Table of films with (10-10) faces that contain silver with surface energy and mean nearest-neighbour distance

This table covers 8 films with (10-10) faces that contain silver. It shows the surface energy and mean nearest-neighbour distance of each. The values were computed with EAM, using LAMMPS.

```
crystal         crystal structure   film  surface energy (J/m²)  mean nearest-neighbour distance (Å)
NiCu2Ag(10-10)              P-3m1  4.6 Å                    1.3                               2.4910
CoAg(10-10)             NiAs type  6.9 Å                    1.1                               2.5566
Ag(10-10)                     hcp  4.9 Å                    0.7                               2.8302
AgAu(10-10)                  R-3m  4.2 Å                    1.1                               2.7295
Cu2Ag(10-10)                P-3m1  7.0 Å                    1.1                               2.5431
AlAg(10-10)                 P-3m1  7.7 Å                    1.0                               2.8125
Ag2Au7(10-10)               P-31m  8.6 Å                    1.1                               2.7483
Ag2Pd7(10-10)               P-31m  8.3 Å                    1.5                               2.6875
```

Ag2Pd7(10-10) has the highest surface energy in the table, at 1.5 J/m². Ag(10-10) has the lowest, at 0.7 J/m². Crystals with a larger mean nearest-neighbour distance mostly have a lower surface energy. This is a tendency, not a strict rule. Ag2Pd7(10-10) and Cu2Ag(10-10) go against this tendency. Ag2Pd7(10-10) has the larger mean nearest-neighbour distance, 2.6875 Å against 2.5431 Å. Yet its surface energy is higher, 1.5 J/m² against 1.1 J/m².